The table lists the lattice parameter a and density of states near the Fermi level of 10 crystals of space group P3m1 that contain antimony, calculated with r2SCAN in GPAW.

| crystal | a (Å) | DOS within 0.2 eV of the Fermi level (states/eV per atom) |
|---|---|---|
| InBSbP | 3.20 | 0.3 |
| PdPtSbI | 4.08 | 0.5 |
| Al3Sb2N | 3.96 | 0.2 |
| AuPdSnSb | 4.24 | 0.4 |
| Ga2InBi2Sb | 4.53 | 0.0 |
| AlIn2SbN2 | 3.27 | 0.2 |
| AlInSbP | 4.26 | 0.0 |
| InBSb2 | 4.10 | 0.2 |
| InCuAu2Sb | 4.55 | 0.3 |
| MgSiSb2 | 4.37 | 0.3 |

Sorting by the lattice parameter a leaves the density of states near the Fermi level without a clear pattern. The largest lattice parameter a in the table belongs to InCuAu2Sb, at 4.55 Å, and the smallest to InBSbP, at 3.20 Å. With almost equal lattice parameters a of 4.08 Å and 4.10 Å, the crystals PdPtSbI and InBSb2 still differ in density of states near the Fermi level, at 0.5 states/eV per atom and 0.2 states/eV per atom.